## Overview of the calculated effective electron mass, electronic permittivity and static permittivity of crystals of four elements

Listed below are the effective electron mass, electronic permittivity and static permittivity of 11 crystals of four elements, as calculated with PBEsol using VASP 6.6.1. Unlike the other columns, the mean atomic mass is not obtained from the calculations but from the formula of each crystal.

<table>
<tr><th>crystal</th><th>structure</th><th>electron mass (mₑ)</th><th>mean atomic mass (u)</th><th>electronic relative permittivity</th><th>static relative permittivity</th></tr>
<tr><td>NbAg3TeS3</td><td>R3m</td><td>1.263</td><td>80</td><td>6.0</td><td>6</td></tr>
<tr><td>HfTiSe2S2</td><td>C2</td><td>1.284</td><td>75</td><td>7.1</td><td>10</td></tr>
<tr><td>BaMo2PbO8</td><td>I-4</td><td>1.292</td><td>55</td><td>4.5</td><td>27</td></tr>
<tr><td>Zr2HfGeO8</td><td>P2/m</td><td>0.629</td><td>47</td><td>4.9</td><td>28</td></tr>
<tr><td>Na3Y2InS6</td><td>C2/m</td><td>0.547</td><td>46</td><td>5.7</td><td>15</td></tr>
<tr><td>Mg4TeSeS2</td><td>P3m1</td><td>0.221</td><td>46</td><td>4.8</td><td>8</td></tr>
<tr><td>Mg3CdSeS3</td><td>P3m1</td><td>0.210</td><td>45</td><td>4.7</td><td>7</td></tr>
<tr><td>BaNa2SiS4</td><td>I-42m</td><td>0.480</td><td>42</td><td>4.4</td><td>11</td></tr>
<tr><td>Sr3LiAsO6</td><td>R-3c</td><td>0.447</td><td>40</td><td>3.8</td><td>13</td></tr>
<tr><td>SiGeSn2O8</td><td>Cmmm</td><td>0.226</td><td>39</td><td>4.4</td><td>13</td></tr>
<tr><td>BaAl2B2O7</td><td>R32</td><td>0.537</td><td>27</td><td>2.5</td><td>6</td></tr>
</table>

Of the crystals listed, HfTiSe2S2 has the highest electronic permittivity (7.1) and BaAl2B2O7 the lowest electronic permittivity (2.5). Where the mean atomic mass is higher, the electronic permittivity is mostly higher too. One deviation from the trend is found when BaMo2PbO8 is compared with Na3Y2InS6: with a higher mean atomic mass (55 u against 46 u), BaMo2PbO8 nevertheless has an electronic permittivity that is lower (4.5 against 5.7). Among the crystals in the table, 6 contain sulfur. Their mean electronic permittivity is 5.5, while that of the others is 4.0.